## Computed density of states near the Fermi level and work function of selected sheets that contain selenium

This table collects calculated density of states near the Fermi level and work function for 8 sheets that contain selenium. The calculations were carried out in CP2K with PBEsol. Prior to the calculations reported here, each structure was relaxed with PBE+D3(BJ).

```json
[
  {"crystal": "TaSn3Se8", "form": "single layer", "DOS within 0.2 eV of the Fermi level (states/eV per atom)": 0.16, "work function (eV)": 5.32},
  {"crystal": "TaWSe4", "form": "2 layers", "DOS within 0.2 eV of the Fermi level (states/eV per atom)": 0.54, "work function (eV)": 5.35},
  {"crystal": "TaSe2", "form": "turned 180°, Se over Se", "DOS within 0.2 eV of the Fermi level (states/eV per atom)": 0.79, "work function (eV)": 5.46},
  {"crystal": "TiSe2", "form": "2 layers", "DOS within 0.2 eV of the Fermi level (states/eV per atom)": 0.29, "work function (eV)": 5.46},
  {"crystal": "NbWSe2S2", "form": "2 layers", "DOS within 0.2 eV of the Fermi level (states/eV per atom)": 0.41, "work function (eV)": 5.60},
  {"crystal": "NbSe2", "form": "5 layers", "DOS within 0.2 eV of the Fermi level (states/eV per atom)": 0.86, "work function (eV)": 5.63},
  {"crystal": "TaMoSe2S2", "form": "2 layers", "DOS within 0.2 eV of the Fermi level (states/eV per atom)": 0.58, "work function (eV)": 5.72},
  {"crystal": "NbSeS", "form": "2 layers", "DOS within 0.2 eV of the Fermi level (states/eV per atom)": 0.85, "work function (eV)": 5.75}
]
```

The work function ranges from 5.32 eV for TaSn3Se8 up to 5.75 eV for NbSeS. Broadly speaking, the density of states near the Fermi level and the work function rise together, though there are some exceptions. TaWSe4 goes against this. Its density of states near the Fermi level is higher than that of TiSe2 (0.54 states/eV per atom against 0.29 states/eV per atom), yet its work function is smaller (5.35 eV against 5.46 eV). The mean work function is 5.69 eV for the 3 crystals that contain sulfur and 5.44 eV for all the others.